## Table of electron affinity, ionisation energy and minimum direct gap for films with (11-20) faces that contain sulfur

Calculations with HSE06, run in VASP, provide the electron affinity, ionisation energy and minimum direct gap of the 14 films with (11-20) faces that contain sulfur below. Before these calculations, a relaxation with PBEsol fixed the crystal structures.

<table>
<tr><th>crystal</th><th>crystal structure</th><th>film</th><th>electron affinity (eV)</th><th>ionisation energy (eV)</th><th>minimum direct gap (eV)</th></tr>
<tr><td>Mg5SeS4(11-20)</td><td>R3m</td><td>8.1 Å</td><td>2.9</td><td>6.95</td><td>4.05</td></tr>
<tr><td>Zn3Cd2Se2S3(11-20)</td><td>R3m</td><td>4.0 Å</td><td>3.1</td><td>6.63</td><td>3.49</td></tr>
<tr><td>ZnBe3Se2S2(11-20)</td><td>R3m</td><td>7.2 Å</td><td>3.0</td><td>6.58</td><td>3.96</td></tr>
<tr><td>CdHgSeS(11-20)</td><td>–</td><td>8 Å, Se at the surface</td><td>4.1</td><td>6.32</td><td>2.23</td></tr>
<tr><td>Cd2HgSeS2(11-20)</td><td>P3m1</td><td>4.2 Å</td><td>3.6</td><td>6.25</td><td>2.66</td></tr>
<tr><td>Cd3TeSeS(11-20)</td><td>P3m1</td><td>4.3 Å</td><td>3.3</td><td>6.18</td><td>2.89</td></tr>
<tr><td>Mg4TeSeS2(11-20)</td><td>P3m1</td><td>10.5 Å</td><td>2.9</td><td>6.13</td><td>3.19</td></tr>
<tr><td>Zn2Hg2TeS3(11-20)</td><td>–</td><td>8 Å, Te at the surface</td><td>3.6</td><td>5.99</td><td>2.39</td></tr>
<tr><td>AgBiS2(11-20)</td><td>R-3m</td><td>8.3 Å</td><td>3.2</td><td>5.65</td><td>2.48</td></tr>
<tr><td>GaCuTeS(11-20)</td><td>R3m</td><td>7.9 Å</td><td>3.9</td><td>5.47</td><td>2.00</td></tr>
<tr><td>Ge2SnS3(11-20)</td><td>P3m1</td><td>3.8 Å</td><td>3.6</td><td>5.27</td><td>2.00</td></tr>
<tr><td>Sn2SeS(11-20)</td><td>R-3m</td><td>4.1 Å</td><td>3.4</td><td>5.23</td><td>2.03</td></tr>
<tr><td>Pb2TeS(11-20)</td><td>R-3m</td><td>8.7 Å</td><td>3.4</td><td>5.04</td><td>1.71</td></tr>
<tr><td>PbS(11-20)</td><td>NiAs type</td><td>10.2 Å</td><td>4.2</td><td>4.45</td><td>0.22</td></tr>
</table>

As a rule, the minimum direct gap is smaller where the electron affinity is larger, with some exceptions. One exception involves CdHgSeS(11-20) and Pb2TeS(11-20). The electron affinity of CdHgSeS(11-20) (4.1 eV) exceeds that of Pb2TeS(11-20) (3.4 eV), while its minimum direct gap (2.23 eV) is larger than that of Pb2TeS(11-20) (1.71 eV). The 3 crystals that contain mercury have a mean electron affinity of 3.8 eV, the others a mean of 3.4 eV.